## Summary of calculated shear modulus, maximum zone-centre phonon frequency without LO shift, longitudinal speed of sound and minimum optical phonon frequency in crystals of space group C2

This table covers 9 crystals of space group C2. The shear modulus, maximum zone-centre phonon frequency without LO shift, longitudinal speed of sound and minimum optical phonon frequency shown for each were computed with PET-OMat-S, and the runs were done in UPET 0.3.1.

```
crystal     shear modulus (GPa)  max. phonon at Γ, no LO shift (cm⁻¹)  longitudinal speed of sound (km/s)  min. optical phonon at Γ (cm⁻¹)
Si3Ge3N8                  127.1                                 892.7                                9.15                              181
Si11Sn                     55.0                                 496.4                                7.47                              101
TaAl2W3Mo2                107.8                                 345.0                                5.27                              100
V4Pd5Pt3                   84.5                                 232.6                                4.98                               87
Pd5Pt3W4                   99.6                                 212.7                                4.72                               26
Ga3In2As5                  30.9                                 241.0                                4.29                               65
In4CuAuSn4                 13.1                                 153.0                                2.87                               34
CdHg5S6                     9.2                                 339.1                                1.95                               29
ZnHg2Se3                    8.5                                 225.1                                1.88                               29
```

The longitudinal speed of sound spans from 1.88 km/s for ZnHg2Se3 to 9.15 km/s for Si3Ge3N8. Crystals with a higher longitudinal speed of sound mostly have a higher shear modulus as well, though the trend is not strict. Compare Si11Sn and Pd5Pt3W4. The longitudinal speed of sound is higher for Si11Sn (7.47 km/s against 4.72 km/s), but the shear modulus of Si11Sn is lower (55.0 GPa against 99.6 GPa), contrary to the trend.